## Density, mean nearest-neighbour distance, formation energy and band gap of crystals of space group P-43m that contain selenium

This table gives density, mean nearest-neighbour distance, formation energy and band gap for 9 crystals of space group P-43m that contain selenium. The values are not measured. They were calculated with PBEsol, using VASP 6.6.1. When comparing with measurements, expect band gaps from PBEsol to be smaller as a rule.

```
crystal     density (g/cm³)  mean nearest-neighbour distance (Å)  formation energy (eV/atom)  band gap (eV)
MnBe3Se4                4.4                                2.277                      −0.611          1.099
MgZn3Se4                4.8                                2.463                      −0.791          1.472
Zn3CdSe4                5.4                                2.475                      −0.627          0.968
Cu3Ag2Se4               6.3                                2.482                       0.029          0.000
Pr3BePSe4               5.4                                2.514                      −1.283          0.000
HgPb3Se4                6.5                                2.782                      −0.225          0.000
Rb4TiSe4                3.7                                2.846                      −1.164          2.187
Cs4TiSe4                4.2                                2.922                      −1.209          2.148
RbK3Na4Se4              2.6                                3.144                      −1.000          1.959
```

When the crystals are compared by band gap, those with a larger band gap mostly have a lower density. Compare MgZn3Se4 and MnBe3Se4. MgZn3Se4 has the larger band gap, 1.472 eV against 1.099 eV. Its density, however, is higher: 4.8 g/cm³ against 4.4 g/cm³.